This table gives calculated change in volume per atom and distance to the site's neighbours for 10 point defects in crystals that contain silicon. The method is MACE-MPA-0, and the program is MACE.

```
crystal,crystal structure,defect,change in volume (%),mean distance to neighbours (Å)
SiGe,P3m1,"P-doped, cell of 24 atoms",-0.9,2.4011
SiGe2,F222,"P-doped, −1% biaxial strain in the (110) plane, cell of 30 atoms",-0.4,2.4002
SiC,P3m1,"Ge-doped, cell of 70 atoms",2.3,2.2399
SiGe6,Cm,"Sb-doped, cell of 28 atoms",1.6,2.6329
TaSi2,P6_422,"Sb-doped, cell of 27 atoms",2.2,2.9183
CdSiAs2,I-42d,"In-doped, cell of 32 atoms",-0.2,2.6841
PdPtSi2,Pmn2_1,25% Zn,-0.1,2.6511
NiSi,P2_13,25% Bi,22.4,2.7658
Si2GeO6,C2,"Bi-doped, cell of 36 atoms",4.7,2.1448
Si2GeC3,P3m1,25% Al,2.2,1.9991
```

In this table, the distance to the site's neighbours and the change in volume per atom show no clear relation. The change in volume per atom ranges from −0.9 % for P-doped SiGe to 22.4 % for NiSi with 25% Bi.